The table below lists the band gaps of 10 crystals of space group R-3m, as calculated with rSCAN in VASP. Before these calculations, the structures were relaxed with PBE. The mean atomic mass is not a result of the calculations. It follows directly from the chemical formula.

| crystal | mean atomic mass (u) | band gap (eV) |
|---|---|---|
| NaLuO2 | 57 | 4.3 |
| MgZnO2 | 30 | 3.1 |
| Mg4CdO5 | 29 | 2.8 |
| Mg8ZnCdO10 | 27 | 2.7 |
| NaCrO2 | 27 | 2.4 |
| In2TeS | 97 | 0.0 |
| Cd2BiCl | 117 | 0.0 |
| Hf3NbC4 | 85 | 0.0 |
| TaMoB2 | 75 | 0.0 |
| Cd2PCl | 73 | 0.0 |

- The 5 crystals that contain oxygen have a mean band gap of 3.1 eV, the others one of 0.0 eV.
- On the whole, the band gap is smaller where the mean atomic mass is higher, though the tendency is not without exceptions.
- Not every pair fits, however. For NaLuO2 and NaCrO2 the mean atomic mass is 57 u and 27 u, and the band gap is 4.3 eV and 2.4 eV, so the higher mean atomic mass here goes with the larger band gap.